Crystals of space group P6_222: maximum zone-centre phonon frequency without LO shift and band gap

For 9 crystals of space group P6_222, we collect here the maximum zone-centre phonon frequency without LO shift and band gap as obtained from PBE calculations carried out in VASP 6.6.1.

```
crystal	max. phonon at Γ, no LO shift (cm⁻¹)	band gap (eV)
TiO2	953	3.327
SiO2	1162	5.538
WSi2	408	0.000
BeF2	847	8.075
WC2	692	0.000
SnO2	853	1.805
WPb2	148	0.000
CO2	1204	6.041
WSn2	205	0.000
```

Consider BeF2 and SnO2: their maximum zone-centre phonon frequencies without LO shift nearly coincide (847 cm⁻¹ and 853 cm⁻¹), whereas the band gap is 8.075 eV for the former and 1.805 eV for the latter. A higher maximum zone-centre phonon frequency without LO shift generally goes along with a larger band gap in this set. An example of an exception is provided by TiO2 and BeF2. The maximum zone-centre phonon frequency without LO shift is higher for TiO2 (953 cm⁻¹) than for BeF2 (847 cm⁻¹), but the band gap is smaller for TiO2, at 3.327 eV against 8.075 eV. If we separate the 4 crystals that contain tungsten from the rest, their mean band gap is 0.000 eV, against 4.957 eV for the others.

One should expect band gaps obtained with PBE to be smaller, in most cases, than measured band gaps.